For 13 crystals that contain tantalum, the mean nearest-neighbour distance, formation energy and maximum zone-centre phonon frequency without LO shift were calculated with SevenNet-l3i5 in SevenNet. The values are given below. The column of mean atomic mass was obtained from the formula alone.

```
crystal            mean atomic mass (u)  mean nearest-neighbour distance (Å)  formation energy (eV/atom)  max. phonon at Γ, no LO shift (cm⁻¹)
Ta2V3C5 (P-6m2)                      57                                 2.15                     -0.2223                                   785
TaNbMo2P4 (P3m1)                     74                                 2.49                     -0.8656                                   390
TaNbAg2O6 (C2)                       59                                 2.01                     -1.8706                                   730
TaAl (P4/mmm)                       104                                 2.87                     -0.2801                                   266
TaSnPbC (P3m1)                      130                                 2.43                      0.4672                                   642
Ta2Mo3C5 (P-6m2)                     71                                 2.21                     -0.1508                                   692
TaNb3N4 (P2_1/m)                     64                                 2.14                     -0.9433                                   575
TaGeSn2O8 (Pmm2)                     52                                 2.00                     -1.7431                                   684
Ti2TaMoSi4 (Pmm2)                    61                                 2.60                     -0.4697                                   401
Zr2HfTaO8 (Amm2)                     56                                 2.07                     -3.1076                                   598
LuYTa2O8 (C2)                        63                                 1.97                     -3.2643                                   794
TaAl2 (P6/mmm)                       78                                 2.65                     -0.2806                                   402
Ta4CrC5 (R-3m)                       84                                 2.20                     -0.4581                                   631
```

A higher formation energy tends to go with a larger mean nearest-neighbour distance, though not in every case. Ta2V3C5 and TaNbMo2P4 run against this. Ta2V3C5 has the higher formation energy (-0.2223 eV/atom against -0.8656 eV/atom), but its mean nearest-neighbour distance, 2.15 Å, is smaller than the 2.49 Å of TaNbMo2P4. The highest formation energy in the table is found for TaSnPbC (0.4672 eV/atom), the lowest for LuYTa2O8 (-3.2643 eV/atom). A mean formation energy of -2.4964 eV/atom is found for the 4 crystals that contain oxygen, against -0.3559 eV/atom for the rest.